Calculated change in volume per atom and distance to the site's neighbours are tabulated for 15 point defects in crystals that contain oxygen. Calculations were done with PBE in VASP.

```
crystal	crystal structure	defect	change in volume (%)	mean distance to neighbours (Å)
K2TaNbO6	Fm-3m	Ti-doped, cell of 40 atoms	-0.4	2.020
Zr3HfO8	Pmm2	Sc-doped, cell of 24 atoms	0.0	2.104
MgZn2CdO4	Amm2	12.5% Fe	0.2	1.964
ScGaCu2O4	P-3m1	Ti-doped, cell of 32 atoms	1.0	2.079
ScAlO3	Pnma	25% Hf	1.0	2.254
V2Mn2O7	C2/m	In-doped, cell of 33 atoms	1.4	2.199
ZrHfSi2O8	I-4m2	16.7% Fe	1.5	1.766
Al3GaO6	R3	16.7% Si	1.7	1.834
Al2CuAgO4	P-6m2	H-doped, cell of 32 atoms	1.8	2.017
WMoO6	P4cc	Ta-doped, cell of 32 atoms	2.8	1.945
CaV2O6	C2/m	25% Mo	2.9	1.891
RbLaO2	R-3m	P-doped, cell of 28 atoms	4.6	2.973
SiO2	rutile	6.25% F	4.8	1.988
AlGaO3	R32	8.33% F	4.8	2.253
ZnCdO2	R3m	25% P	12.1	2.416
```

The distance to the site's neighbours ranges from 1.766 Å for ZrHfSi2O8 with 16.7% Fe to 2.973 Å for P-doped RbLaO2. No consistent trend links the change in volume per atom to the distance to the site's neighbours across these crystals.